### Calculated Debye temperature and volume per atom of crystals that contain nitrogen

We calculate the Debye temperature and volume per atom of 8 crystals that contain nitrogen. We use rVV10 and run the calculations in the unnamed code. The table below shows the results. No calculation gives the mean atomic mass. We take it from the formula.

| crystal | mean atomic mass (u) | elastic Debye temperature (K) | volume per atom (Å³) |
|---|---|---|---|
| ZrN (rock salt) | 52.6 | 646.6 | 12.4 |
| Ag2C2SN2O (Pm) | 39.5 | 128.5 | 17.4 |
| ZnCdC2N4 (R-3m) | 32.2 | 325.1 | 12.3 |
| ZnCdC2N4 (P-3m1) | 32.2 | 330.9 | 12.3 |
| TiN (rock salt) | 30.9 | 901.9 | 9.8 |
| Cu2C2SN2O (Pm) | 28.4 | 177.3 | 16.1 |
| BN (wurtzite) | 12.4 | 1880.4 | 6.0 |
| CuH12C4N20Cl2 (P4nc) | 12.2 | 340.8 | 10.1 |

At the top of the Debye temperature scale stands BN, with 1880.4 K. At the bottom stands Ag2C2SN2O, with 128.5 K. Crystals with a higher Debye temperature mostly have a smaller volume per atom. An exception is ZrN against ZnCdC2N4 (R-3m). Its Debye temperature is higher (646.6 K against 325.1 K), yet its volume per atom is larger (12.4 Å³ against 12.3 Å³). Group the crystals. Those that contain carbon (5 of them) average 260.5 K in Debye temperature. The remaining ones average 1143.0 K.